Mean nearest-neighbour distance and lattice parameter c computed for crystals of space group R-3 that contain tellurium

For 6 crystals of space group R-3 that contain tellurium, the table gives the mean nearest-neighbour distance and lattice parameter c as calculated in the unnamed plane-wave code at the rVV10 level.

| crystal | mean nearest-neighbour distance (Å) | c (Å) |
|---|---|---|
| MnGeTe3 | 2.664 | 20.1524 |
| CrSiTe3 | 2.560 | 20.7068 |
| GeSbTe3 | 2.721 | 21.1083 |
| SiSbTe3 | 2.638 | 21.3743 |
| InGeTe3 | 2.691 | 21.4167 |
| SiBiTe3 | 2.651 | 21.5025 |

Knowing the mean nearest-neighbour distance of a crystal in this table tells little about its lattice parameter c. The lattice parameter c ranges from 20.1524 Å for MnGeTe3 to 21.5025 Å for SiBiTe3.